Crystals that contain oxygen: calculated minimum optical phonon frequencies

We calculated the minimum optical phonon frequencies of 8 crystals that contain oxygen using PBE+U as implemented in VASP, and the results are collected in the following table. The mean atomic mass given in the table follows from the composition alone and does not depend on the calculations.

| crystal | structure | min. optical phonon at Γ (cm⁻¹) | mean atomic mass (u) |
|---|---|---|---|
| BaTiSO2 | P4/mmm | -335 | 49.9 |
| CaMoPb2O6 | Fm-3m | -188 | 64.6 |
| Ba2CaMoO6 | Fm-3m | -76 | 50.7 |
| CsLiCrO4 | F-43m | -42 | 36.5 |
| ScAlIn2O4 | P-3m1 | 39 | 45.7 |
| CsLiMoO4 | F-43m | -71 | 42.8 |
| ScAlCu2O4 | P-3m1 | 48 | 32.9 |
| CsLiWO4 | F-43m | -71 | 55.4 |

The minimum optical phonon frequency is highest for ScAlCu2O4 (48 cm⁻¹) and lowest for BaTiSO2 (-335 cm⁻¹). Across the table, the mean atomic mass generally runs opposite to the minimum optical phonon frequency: where the minimum optical phonon frequency is higher, the mean atomic mass is usually lower. Not all pairs follow the trend. For CsLiWO4, the minimum optical phonon frequency is higher than for BaTiSO2 (-71 cm⁻¹ against -335 cm⁻¹), while the mean atomic mass of CsLiWO4 (55.4 u) is higher than that of BaTiSO2 (49.9 u).

Imaginary phonon frequencies are reported in the table as negative numbers. Where they occur, the structure is not dynamically stable in the form considered.